The density of states near the Fermi level and mean nearest-neighbour distance of 15 films that contain platinum were calculated with r2SCAN, using VASP 6.6.1, and are given in the table.

```
crystal         crystal structure                     film  DOS within 0.2 eV of the Fermi level (states/eV per atom)  mean nearest-neighbour distance (Å)
CoPtSiGe(100)              Pmn2_1                    8.7 Å                                                       0.52                               2.3134
HgPt3(111)             Cu3Au type                    9.2 Å                                                       1.02                               2.7906
CoPtSi2(001)                 P2_1                    4.7 Å                                                       0.46                               2.3262
Au2Pt4Mo3(001)                  –  12 Å, Au at the surface                                                       0.74                               2.7318
PtRu(11-20)               WC type                    4.1 Å                                                       1.67                               2.4917
Pt2Mo(001)                   Immm                    4.1 Å                                                       1.72                               2.7631
Al3CuPt(11-20)               P3m1                    6.3 Å                                                       0.31                               2.4827
PdPt(110)                  P4/mmm                   17.5 Å                                                       1.76                               2.7450
TiPtGe2(110)               Pmc2_1                    8.9 Å                                                       0.54                               2.5107
PdPtSi(100)                 I-4m2                   10.1 Å                                                       0.33                               2.4242
LaInPt(10-10)               P-62m                   19.8 Å                                                       0.74                               2.9168
CuPt2W(110)                P4/mmm                    3.9 Å                                                       0.80                               2.6031
PtIrSiGe(100)              Pmn2_1                    7.2 Å                                                       0.47                               2.3730
Nb2PtRu(110)               P4/mmm                    8.1 Å                                                       0.92                               2.6658
Cu3Pt(311)             Cu3Au type                    4.4 Å                                                       0.38                               2.4762
```

Density of states near the Fermi level tends to be higher where mean nearest-neighbour distance is larger. Compare Al3CuPt(11-20) and CoPtSiGe(100). Al3CuPt(11-20) has a larger mean nearest-neighbour distance (2.4827 Å vs 2.3134 Å), but its density of states near the Fermi level is lower: 0.31 states/eV per atom vs 0.52 states/eV per atom. Crystals that contain silicon (4 of them) average 0.45 states/eV per atom in density of states near the Fermi level. The others average 0.96 states/eV per atom. The highest density of states near the Fermi level belongs to PdPt(110) (1.76 states/eV per atom), the lowest density of states near the Fermi level to Al3CuPt(11-20) (0.31 states/eV per atom).